### Mean nearest-neighbour distance and effective electron mass for a set of crystals that contain gallium

This table holds calculated values of the mean nearest-neighbour distance and effective electron mass for 9 crystals that contain gallium, obtained with PBE in VASP 6.6.1.

| crystal | mean nearest-neighbour distance (Å) | electron mass (mₑ) |
|---|---|---|
| Al5GaSb6 (P3m1) | 2.696 | 0.1 |
| AlGa4N5 (R3m) | 1.947 | 0.2 |
| Lu2AlGa2N5 (I4mm) | 2.039 | 0.2 |
| RbGaSiO4 (P6_3) | 1.873 | 0.5 |
| InGaZnO4 (R3m) | 2.012 | 0.2 |
| Al4GaAs5 (I-4) | 2.482 | 0.1 |
| Al6GaBN8 (Cm) | 1.821 | 0.3 |
| Al6GaSb7 (R3m) | 2.697 | 0.1 |
| Al2GaInSe6 (Cm) | 2.467 | 0.2 |

The mean nearest-neighbour distance ranges from 1.821 Å for Al6GaBN8 to 2.697 Å for Al6GaSb7. On the whole, the mean nearest-neighbour distance falls as the effective electron mass rises, with some exceptions. An exception is RbGaSiO4: its effective electron mass of 0.5 mₑ is larger than that of Al6GaBN8 (0.3 mₑ), while its mean nearest-neighbour distance of 1.873 Å is larger than that of Al6GaBN8 (1.821 Å).

Some of these crystals exist only on paper, and calculations of this kind do not show which of them can be made.